# Young's modulus and mean nearest-neighbour distance of crystals that contain silicon

Here we compare Young's modulus and mean nearest-neighbour distance for 15 crystals that contain silicon. The values come from calculations with rigid-ion Morse, run in LAMMPS.

```
crystal            Young's modulus (GPa)  mean nearest-neighbour distance (Å)
TiSiO4 (Pmma)                      90.19                                1.663
Ni4SiGeO8 (F-43m)                 250.91                                1.792
Ca2SiO4 (P2_1/c)                   70.09                                1.806
ZrSiO4 (Cmmm)                     309.83                                1.846
SiGe2SnO8 (Cmm2)                  367.15                                1.864
ZrSiGe2O8 (Cmm2)                  364.52                                1.865
Ti2SiGeO8 (Immm)                  355.23                                1.868
SiGeSn2O8 (Cmmm)                  333.94                                1.872
SiGe2SnO8 (C2/m)                  364.70                                1.872
SiGeSn2O8 (P2/m)                  331.15                                1.877
SnSiO4 (P-42_1m)                  314.44                                1.877
SiGeSn6O16 (Pmmm)                 303.20                                1.943
Ca2SiGeO6 (Fm-3m)                 294.51                                1.985
Sr2SiGeO6 (Fm-3m)                 242.93                                2.033
Sr2SiO4 (I4/mmm)                  143.08                                2.059
```

The highest Young's modulus belongs to SiGe2SnO8 (Cmm2) (367.15 GPa). The lowest Young's modulus belongs to Ca2SiO4 (70.09 GPa). In this table, Young's modulus and mean nearest-neighbour distance show no clear relation. Group the crystals by whether they contain germanium. There are 10 that do, with a mean Young's modulus of 320.82 GPa. The others have a mean of 185.53 GPa.